**Carbon-doped crystals: change in volume per atom and distance to the site's neighbours**

Calculated with PBEsol in Quantum ESPRESSO, the change in volume per atom and distance to the site's neighbours of 10 carbon-doped crystals are collected in the table below.

| crystal | crystal structure | defect | change in volume (%) | mean distance to neighbours (Å) |
|---|---|---|---|---|
| AlIn5N6 | P3m1 | C-doped, cell of 36 atoms | 0.38 | 2.14 |
| AlIn3N4 | R3m | C-doped, cell of 32 atoms | 0.39 | 2.14 |
| Si3Ge3N8 | P-6 | C-doped, cell of 28 atoms | 1.14 | 1.89 |
| GaInN2 | P3m1 | C-doped, cell of 36 atoms | 0.45 | 2.00 |
| ScInN2 | P2/m | C-doped, cell of 24 atoms | 0.86 | 2.29 |
| Si3N4 | P6_3/m | C-doped, cell of 28 atoms | 1.44 | 1.82 |
| Li3Zr2Ir3B | R3m | C-doped, cell of 36 atoms | -0.51 | 2.05 |
| Si | diamond | C-doped, cell of 32 atoms | -3.93 | 1.98 |
| ZnSiN2 | P3m1 | C-doped, cell of 36 atoms | 0.34 | 1.73 |
| GaIn3N4 | P3m1 | C-doped, cell of 32 atoms | 0.40 | 2.15 |

Among these crystals, C-doped ScInN2 has the largest distance to the site's neighbours, at 2.29 Å, while C-doped ZnSiN2 has the smallest, at 1.73 Å. In this table, the change in volume per atom and the distance to the site's neighbours show no clear relation. The 4 crystals that contain silicon have a mean distance to the site's neighbours of 1.85 Å, the others one of 2.13 Å.